### Crystals of space group I4/mmm and their maximum atomic spin moment, volume per atom, formation energy and degree of spin polarisation near the Fermi level

For 6 crystals of space group I4/mmm, the maximum atomic spin moment, volume per atom, formation energy and degree of spin polarisation near the Fermi level were calculated with PBE. The program used was VASP. The table below shows the results.

```
crystal,max. spin moment of an atom (μB),volume per atom (Å³),formation energy (eV/atom),degree of spin polarisation (%)
Co3Ag,1.78,12.60,0.35,77.52
YMnBi2,3.73,26.14,-0.28,41.15
Co2Pd,1.78,12.49,0.04,64.01
GdV2Ge2,6.83,17.76,-0.53,7.85
Fe2Pd3,3.16,14.46,-0.02,73.13
PrAl2Ga2,2.11,20.05,-0.49,56.75
```

- YMnBi2 has the largest volume per atom, 26.14 Å³. Co2Pd has the smallest, 12.49 Å³.
- As a rule of thumb for this table, the larger the volume per atom, the lower the formation energy. Not every pair of crystals follows it.
- YMnBi2 and GdV2Ge2 do not follow this tendency. YMnBi2 has the larger volume per atom (26.14 Å³ against 17.76 Å³), but its formation energy is higher (-0.28 eV/atom against -0.53 eV/atom).